I calculated work function and density of states near the Fermi level for 7 sheets that contain sulfur with PBE, using CP2K 2026.2. The results are collected in the table below. Before these calculations, I had relaxed the crystal structures with PBE+D3(BJ).

| crystal | form | work function (eV) | DOS within 0.2 eV of the Fermi level (states/eV per atom) |
|---|---|---|---|
| ScNbS4 | 2 layers | 6.24 | 0.1 |
| HfTeS2 | 2 layers | 4.73 | 0.1 |
| Nb2NiS5 | 2 layers | 5.54 | 0.2 |
| Ta2CS2 | single layer | 5.45 | 0.3 |
| Ta2SiS2 | single layer | 5.07 | 0.3 |
| NbCrS4 | 2 layers | 6.03 | 0.4 |
| NbS2 | 2 layers | 6.18 | 0.8 |

Comparing the work function with the density of states near the Fermi level, I find no consistent pattern. The mean work function is 6.00 eV for the 4 crystals that contain niobium and 5.08 eV for those that do not.